Each of the 8 point defects in crystals that contain sulfur in the table has its change in volume per atom and distance to the site's neighbours listed, as calculated with rVV10 in the unnamed code.

| crystal | crystal structure | defect | change in volume (%) | mean distance to neighbours (Å) |
|---|---|---|---|---|
| MoS2 | P6_3/mmc | 25% Hf | 4.984 | 2.5192 |
| NbS3 | P-1 | 25% Zr | 1.652 | 2.6575 |
| Ga3Se2S | P3m1 | Te-doped, cell of 36 atoms | 1.385 | 2.6615 |
| Zn2In2S5 | R3m | Ga-doped, cell of 36 atoms | 1.287 | 2.3985 |
| TaS2 | R3m | Se-doped, cell of 24 atoms | 1.200 | 2.6517 |
| HfS3 | P2_1/m | Ge-doped, cell of 32 atoms | 0.470 | 2.8615 |
| Bi3Te2S | P-3m1 | Pb-doped, cell of 36 atoms | −0.054 | 3.2511 |
| InSbS | C2/m | O-doped, cell of 36 atoms | −1.085 | 2.1780 |

In this table, the distance to the site's neighbours and the change in volume per atom are not related in any clear way. No crystal here exceeds the distance to the site's neighbours of Pb-doped Bi3Te2S, which is 3.2511 Å, and none falls below that of O-doped InSbS, which is 2.1780 Å.